**Band gap and effective electron mass of crystals that contain tin**

Calculations with r2SCAN, performed in VASP, provide the band gap and effective electron mass of the 14 crystals that contain tin gathered in the following table. The geometries were taken from an earlier relaxation with PBE. The mean atomic mass simply reflects the formula of each crystal and is not a calculated result.

```
crystal       structure  band gap (eV)  mean atomic mass (u)  electron mass (mₑ)
Mg4SiSnO8         F-43m          3.669                  26.6               0.349
Si4GeSnO12           C2          4.265                  27.5               0.654
Si3SnO8              C2          4.040                  27.6               0.774
Mg2SiSnO6            R3          4.046                  29.1               0.388
TiSi2SnO8          Pmmm          2.009                  29.2               0.976
Si2GeSnO8          Immm          2.840                  31.3               0.308
HfSiSn2O8          Immm          2.504                  47.7               0.305
HfZn2SnO6            R3          3.096                  52.4               0.305
Hf2GeSnO8          Immm          2.463                  56.4               0.341
CsRbSnCl6         F-43m          3.036                  61.1               0.642
Sn4TeSeS6            Cm          0.494                  72.8               0.361
Cs2Sn2Br3Cl3       Pmmm          0.792                  84.9               0.146
GeSnTeS              Cm          0.565                  87.8               0.209
Ge2Sn2Te3Se          Cm          0.545                 105.6               0.200
```

The mean atomic mass and the effective electron mass broadly move in opposite directions: where the mean atomic mass is higher, the effective electron mass is usually smaller. Not every pair follows this pattern. Although TiSi2SnO8 has a higher mean atomic mass than Mg4SiSnO8, 29.2 u versus 26.6 u, its effective electron mass of 0.976 mₑ is larger than that of Mg4SiSnO8, which is 0.349 mₑ. Averaged over the 7 crystals that contain silicon, the effective electron mass is 0.536 mₑ, while the remaining crystals average 0.315 mₑ. Consider Mg2SiSnO6 and TiSi2SnO8: their mean atomic masses nearly coincide (29.1 u and 29.2 u), whereas the effective electron mass is 0.388 mₑ for the former and 0.976 mₑ for the latter.